## Formation energy and shear modulus of crystals that contain rubidium

We calculated the formation energy and shear modulus of 10 crystals that contain rubidium with PET-MAD-S 1.6, using UPET. The results are collected in the table.

| crystal | structure | formation energy (eV/atom) | shear modulus (GPa) |
|---|---|---|---|
| Rb2KAu3Sb2 | R-3m | −0.53 | 6 |
| Rb4PCl | P-6m2 | −0.87 | 4 |
| Rb2AgSbI6 | P4/mmm | −1.02 | 7 |
| CsRbPdCl6 | F-43m | −1.45 | 7 |
| Rb2CdPbBr6 | P4/mmm | −1.52 | 10 |
| RbY2CuS4 | Cmcm | −1.96 | 36 |
| Rb2LiRhF6 | P-3m1 | −2.66 | 11 |
| CsRbF2 | P4/mmm | −2.87 | 12 |
| Rb4SrMgZn2F12 | I4/mmm | −3.23 | 33 |
| CsRbZrF6 | P3m1 | −3.71 | 13 |

At the top of the range for shear modulus was RbY2CuS4 with 36 GPa. At the bottom was Rb4PCl with 4 GPa. In most cases, the crystals with the higher shear modulus showed the lower formation energy. RbY2CuS4 and CsRbF2 went against the tendency. The shear modulus was higher for RbY2CuS4 (36 GPa) than for CsRbF2 (12 GPa), while the formation energy of RbY2CuS4 (−1.96 eV/atom) was higher than that of CsRbF2 (−2.87 eV/atom).